Calculated lattice parameter a and maximum zone-centre phonon frequency without LO shift of crystals of space group P2/m that contain gold

Calculations with SevenNet-l3i5 in SevenNet 0.13.0 gave the lattice parameter a and maximum zone-centre phonon frequency without LO shift shown here. The table contains 7 crystals of space group P2/m that contain gold.

| crystal | a (Å) | max. phonon at Γ, no LO shift (cm⁻¹) |
|---|---|---|
| AlAuSb4O12 | 4.6054 | 645 |
| Ni3AuSn4 | 5.2185 | 235 |
| In4Ni7Au | 5.3453 | 224 |
| Ni2CuAuSn4 | 5.2365 | 224 |
| Cu3AuSn4 | 5.2209 | 191 |
| CoCuAu2Sn4 | 5.3675 | 181 |
| CuAgAu2Sn4 | 5.5461 | 162 |

The lattice parameter a ranges from 4.6054 Å for AlAuSb4O12 to 5.5461 Å for CuAgAu2Sn4. A larger lattice parameter a tends to go with a lower maximum zone-centre phonon frequency without LO shift. The rule does not hold for every pair. In4Ni7Au and Cu3AuSn4 go against this tendency. In4Ni7Au has the larger lattice parameter a of the two (5.3453 Å against 5.2209 Å). Yet its maximum zone-centre phonon frequency without LO shift is higher (224 cm⁻¹ against 191 cm⁻¹). Split the table by whether the crystals contain copper. The 4 that do have a mean lattice parameter a of 5.3428 Å. The others average 5.0564 Å.